### Table of mean nearest-neighbour distance and Young's modulus for crystals that contain arsenic

Calculated values only: mean nearest-neighbour distance and Young's modulus of 16 crystals that contain arsenic, obtained with SevenNet at the SevenNet-l3i5 level.

| crystal | mean nearest-neighbour distance (Å) | Young's modulus (GPa) |
|---|---|---|
| Cu2As2O7 (C2) | 1.754 | 68 |
| GaBAsN (P3m1) | 1.774 | 101 |
| AlGa2BAs2N2 (Pm) | 1.884 | 69 |
| Tl3As5O9 (P31m) | 1.923 | 6 |
| Be2Si2AsP3 (Pm) | 2.201 | 110 |
| Cu4BiAs3S4 (Pm) | 2.319 | 45 |
| Al6AsP5 (P31m) | 2.386 | 102 |
| AlGa3As2P2 (P-4m2) | 2.421 | 90 |
| Ga3SbAsP (P3m1) | 2.458 | 74 |
| Ga4Sb2AsP (P1) | 2.482 | 68 |
| AlGaIn4As4P2 (P1) | 2.488 | 76 |
| Al3AgAs2Se2 (P-4m2) | 2.490 | 42 |
| ZnSnAs2 (P-4m2) | 2.542 | 51 |
| Nb4AsP3 (C2) | 2.553 | 248 |
| TaNbAsP (Imm2) | 2.569 | 236 |
| Al2InSb2As (P3m1) | 2.621 | 49 |

For these entries, Young's modulus and mean nearest-neighbour distance appear unrelated. Splitting the table, the 8 crystals that contain phosphorus give a mean Young's modulus of 126 GPa, and the remaining ones 54 GPa. AlGa2BAs2N2 and Ga4Sb2AsP have nearly the same Young's modulus (69 GPa and 68 GPa) but clearly different mean nearest-neighbour distances: 1.884 Å and 2.482 Å. Of all entries, Nb4AsP3 has the highest Young's modulus (248 GPa) and Tl3As5O9 the lowest (6 GPa).